Calculated maximum gap near the Fermi level and maximum shift of a host atom of point defects in crystals that contain sulfur

The values in the table below are the maximum gap near the Fermi level and maximum shift of a host atom of 18 point defects in crystals that contain sulfur, calculated with LDA using CP2K.

```
crystal     crystal structure                                                                       defect  max. gap near the Fermi level (eV)  max. shift of a host atom (Å)
MgSc2S4                spinel                                                 Mg vacancy, cell of 27 atoms                                1.50                           0.06
ZnAl2S4                spinel                                                 Al vacancy, cell of 27 atoms                                1.89                           0.13
ZnCd2SeS2               I-4m2                                                 Cd vacancy, cell of 29 atoms                                0.58                           0.79
BiSCl                    Pnma                                           Cl-on-S antisite, cell of 24 atoms                                1.57                           0.28
ZnCdSeS                   R3m                                          Cd-on-Zn antisite, cell of 28 atoms                                0.96                           0.16
Sb2TeSeS                  R3m                                           Se-on-S antisite, cell of 35 atoms                                0.33                           0.05
Sn4Te2SeS                P2/m  S-on-Se antisite, −1.5% biaxial strain in the (001) plane, cell of 32 atoms                                0.20                           0.06
SnS2                   P6_3mc                                                 Sn vacancy, cell of 23 atoms                                0.65                           1.07
Ge4Se3S                     –                   Ge vacancy (next to 2 S and 3 Se), sheet, cell of 31 atoms                                0.96                           0.33
Hg2SO4                   P2/c                                                  S vacancy, cell of 27 atoms                                0.92                           1.46
Zn2SeS                  P-4m2                                                 Se vacancy, cell of 31 atoms                                1.94                           0.67
La3AgSiS7                P6_3                                            La interstitial, cell of 25 atoms                                0.59                           1.11
Al8Te4SeS3                  –                     Se-on-Te antisite (site 1 of 2), sheet, cell of 32 atoms                                1.26                           0.09
MgZn2S3                  P3m1                                             S interstitial, cell of 25 atoms                                1.89                           0.94
CdHg2S3                  P3m1                                             S interstitial, cell of 25 atoms                                0.32                           0.95
In4TeSe2S                P3m1                            Te-on-Se antisite (site 1 of 2), cell of 32 atoms                                0.21                           0.07
Zn3SeS2                  P3m1                                   Se vacancy (site 2 of 2), cell of 35 atoms                                1.35                           0.58
Mo4Te2Se5S                 Pm                            Se-on-Te antisite (site 2 of 2), cell of 24 atoms                                0.53                           0.03
```

Of all the crystals in the table, the Se vacancy in Zn2SeS has the largest maximum gap near the Fermi level, at 1.94 eV, while the S-on-Se antisite in Sn4Te2SeS has the smallest, at 0.20 eV. The maximum shift of a host atom and the maximum gap near the Fermi level do not seem to be connected in any obvious way here. The S interstitial in MgZn2S3 and the S interstitial in CdHg2S3 have nearly the same maximum shift of a host atom, 0.94 Å and 0.95 Å, yet their maximum gaps near the Fermi level differ clearly, at 1.89 eV and 0.32 eV. The 6 crystals that contain zinc have a mean maximum gap near the Fermi level of 1.44 eV, while the others average 0.75 eV.